# Calculated band gaps of crystals that contain silver

For 8 crystals that contain silver, the band gaps were calculated with HSE06@PBE. The program used was GPAW 26.7.0. The table below shows the results. Before these calculations, the structures had been relaxed with PBEsol, which is a different method. The mean atomic mass in the table is not a result of the calculations. It follows directly from the chemical formula.

| crystal | structure | band gap (eV) | mean atomic mass (u) |
|---|---|---|---|
| LiAgH2F4 | P2/m | 4.51 | 24 |
| AlAg2F5 | P4/mmm | 3.77 | 42 |
| AgReO4 | I4_1/a | 3.59 | 60 |
| NaAgH2O2 | Pma2 | 2.73 | 27 |
| RbAg2PS4 | I-42m | 2.33 | 58 |
| NaAgBr2 | P4/mmm | 2.26 | 73 |
| ZnAg2SnS4 | I-4 | 1.51 | 66 |
| Ag3IBr2 | P-6m2 | 1.39 | 102 |

Among these crystals, the band gap ranges from 1.39 eV for Ag3IBr2 to 4.51 eV for LiAgH2F4. Crystals with a larger band gap mostly have a lower mean atomic mass. This is a tendency, not a strict rule. The tendency does not hold for AlAg2F5 and NaAgH2O2. For AlAg2F5, the band gap is 3.77 eV and the mean atomic mass is 42 u. For NaAgH2O2, they are 2.73 eV and 27 u. So AlAg2F5 has the larger band gap but the higher mean atomic mass.